The table lists minimum direct gap and Debye temperature for 7 crystals of three elements, calculated with PBE+D3 in SIESTA.

| crystal | structure | minimum direct gap (eV) | elastic Debye temperature (K) |
|---|---|---|---|
| Cs2GeF6 | Fm-3m | 5.911 | 138.71 |
| Cd4TeSe3 | P-43m | 0.615 | 140.14 |
| CdHgS2 | P-4m2 | 0.404 | 173.68 |
| Cd2SeS | R3m | 0.819 | 189.43 |
| LiGaTe2 | I-42d | 1.666 | 197.61 |
| Ga3SbP2 | I-4m2 | 0.464 | 337.68 |
| Li4PH | I4_1/a | 1.535 | 498.50 |

The largest value of Debye temperature is found for Li4PH, the smallest for Cs2GeF6. The two values are 498.50 K and 138.71 K. Sorting the entries by minimum direct gap does not produce any recognizable order in Debye temperature.